### Crystals that contain carbon: calculated densities of states near the Fermi level

Listed below are the densities of states near the Fermi level of 20 crystals that contain carbon, as calculated using LDA and the GPAW 26.7.0 code. These calculations were performed on structures relaxed earlier with PBE. The mean atomic mass listed in the table follows from the composition and requires no calculation.

| crystal | mean atomic mass (u) | DOS within 0.2 eV of the Fermi level (states/eV per atom) |
|---|---|---|
| Mn2Cr2C (P4/mmm) | 45.18 | 1.134 |
| TaNb2C3 (P-6m2) | 67.13 | 0.842 |
| NbCrC2 (R-3m) | 42.23 | 0.756 |
| CrMoC2 (R-3m) | 42.99 | 0.732 |
| NbC (P6_3mc) | 52.46 | 0.612 |
| NbGeSnC (Pmm2) | 74.06 | 0.610 |
| TaCrAlC (P6_3mc) | 67.98 | 0.585 |
| VC (rock salt) | 31.48 | 0.571 |
| TaNbCN (Cm) | 74.97 | 0.525 |
| Sc3NiBC3 (Cm) | 30.05 | 0.397 |
| Ta4AlGeC2 (P-6m2) | 105.93 | 0.393 |
| TaSiC2 (P6_3mc) | 58.26 | 0.355 |
| HfTa2NbC4 (Cmmm) | 85.17 | 0.320 |
| HfTaAlC (P-3m1) | 99.61 | 0.312 |
| TiTa2Nb2C5 (Cm) | 65.56 | 0.312 |
| LaB2C2 (P4/mbm) | 36.91 | 0.199 |
| HfC (rock salt) | 95.25 | 0.147 |
| ZrHfC2 (P4/mmm) | 73.43 | 0.144 |
| Ge7C (P-43m) | 65.05 | 0.100 |
| Si4GeC (Cm) | 32.83 | 0.071 |

Of all entries, Mn2Cr2C shows the highest density of states near the Fermi level, 1.134 states/eV per atom, and Si4GeC the lowest, 0.071 states/eV per atom. The density of states near the Fermi level and the mean atomic mass appear to be unrelated in this table.

Whether each of these crystals can actually be prepared lies outside the scope of such calculations, and several of them are known only as hypothetical structures.